**Shear modulus, band gap, bulk modulus and transverse speed of sound for a set of crystals of space group Pnnm**

The table below lists the shear modulus, band gap, bulk modulus and transverse speed of sound of 16 crystals of space group Pnnm. All values were calculated with PBEsol in the unnamed code.

| crystal | shear modulus (GPa) | band gap (eV) | bulk modulus (GPa) | transverse speed of sound (km/s) |
|---|---|---|---|---|
| Rh2B | 67.2 | 0.00 | 263 | 2.6 |
| FeP2 | 166.9 | 0.40 | 201 | 5.6 |
| CaBr2 | 10.4 | 4.51 | 21 | 1.7 |
| CaF2 | 23.8 | 6.84 | 68 | 2.9 |
| Co2C | 119.1 | 0.00 | 289 | 3.8 |
| InSe | 19.1 | 0.27 | 32 | 1.7 |
| MgNb2S4 | 59.1 | 0.42 | 92 | 3.6 |
| CaCl2 | 12.4 | 5.36 | 21 | 2.3 |
| Pt2B | 61.8 | 0.00 | 254 | 1.9 |
| PtGe2 | 57.9 | 0.00 | 133 | 2.3 |
| TiMoN2 | 214.6 | 0.00 | 336 | 5.4 |
| OsP2 | 164.4 | 0.78 | 228 | 4.1 |
| CaI2 | 8.6 | 3.34 | 19 | 1.4 |
| PtSi2 | 71.4 | 0.00 | 166 | 2.8 |
| RuP2 | 147.6 | 0.46 | 208 | 4.8 |
| HfMoN2 | 190.3 | 0.00 | 311 | 4.0 |

For the 4 entries that contain calcium, the band gap averages 5.01 eV. For all other entries the average is 0.19 eV. By and large, the bulk modulus and the band gap move in opposite directions here: where the bulk modulus is higher, the band gap is usually smaller. A case that breaks the pattern is OsP2. Its bulk modulus of 228 GPa is higher than the 32 GPa of InSe, and yet its band gap, at 0.78 eV, is larger than the 0.27 eV of InSe.

As a rule, measured band gaps are larger than those obtained with PBEsol.